Calculated densities of states near the Fermi level of 20 crystals of four elements. Method r2SCAN, program VASP 6.6.1. Before these calculations, all structures were relaxed with PBE+D3(BJ). The mean atomic mass is not a calculated result. It follows from the formula.

```
crystal,DOS within 0.2 eV of the Fermi level (states/eV per atom),mean atomic mass (u)
HfWSe2S2 (P-6m2),0.100,97.4
ZrHfTiTe6 (P3m1),0.321,120.4
NbMoSe2S2 (P3m1),0.451,68.5
NbReSeS3 (P3m1),0.739,75.7
TiReTeS3 (P3m1),0.680,76.3
HfWSe3S (P3m1),0.121,105.2
ZrHfPtSe6 (P3m1),0.069,104.3
NbPtSe2S2 (P3m1),0.441,85.0
ZrSnTe2Se2 (Pm),0.248,103.8
ReSnSe3S (P3m1),0.464,95.6
CrWAs2Cl2 (P-6m2),0.571,76.1
WMoP2Br2 (P-6m2),0.936,83.6
VWTeS3 (P3m1),0.272,76.4
TaMoSe2S2 (Pm),0.504,83.2
NbReTeS3 (P3m1),0.880,83.8
TaWSe2S2 (P-6m2),0.415,97.8
VReTe2S2 (P-6m2),0.541,92.7
ScTl2AsP2 (P-6m2),0.219,98.4
TaMoSe2S2 (P-6m2),0.418,83.2
HfTiPtSe6 (P3m1),0.165,99.5
```

WMoP2Br2 has the highest density of states near the Fermi level (0.936 states/eV per atom), and ZrHfPtSe6 has the lowest density of states near the Fermi level (0.069 states/eV per atom). Where density of states near the Fermi level is higher, mean atomic mass is mostly lower. WMoP2Br2 and NbMoSe2S2 go against this. WMoP2Br2 has the higher density of states near the Fermi level (0.936 states/eV per atom against 0.451 states/eV per atom) but a higher mean atomic mass (83.6 u against 68.5 u). ZrHfTiTe6 and HfWSe2S2 are a further exception: ZrHfTiTe6 has the higher density of states near the Fermi level (0.321 states/eV per atom against 0.100 states/eV per atom), yet its mean atomic mass is higher (120.4 u against 97.4 u). The 5 crystals that contain hafnium have a mean density of states near the Fermi level of 0.155 states/eV per atom, the others 0.519 states/eV per atom.